Calculations with AM05 in SIESTA 5.4.2 gave the density, lattice parameter a and lattice parameter b of the 7 crystals of space group Immm that contain sulfur listed here.

```
crystal	density (g/cm³)	a (Å)	b (Å)
SnPb2Se2S	7.22	4.27	6.0658
CdPb2Se2S	7.57	4.14	6.0625
MgPb2Se2S	6.75	4.09	6.0136
GePb2Se2S	7.15	4.16	5.9780
MgPb2S3	6.25	3.99	5.8084
MgSn2S3	4.41	3.94	5.6908
MgCd2S3	4.97	3.79	5.3574
```

- The crystals with the larger lattice parameter b generally also had the larger lattice parameter a.
- Not every crystal followed this tendency. CdPb2Se2S, with a lattice parameter b of 6.0625 Å, had a larger lattice parameter b than GePb2Se2S (5.9780 Å), yet its lattice parameter a of 4.14 Å was smaller than the 4.16 Å of GePb2Se2S.
- A mean lattice parameter a of 4.17 Å was found for the 4 crystals that contain selenium, compared with 3.91 Å for the remainder.

Some of these crystals exist only on paper, and calculations of this kind did not show whether all of them can be made.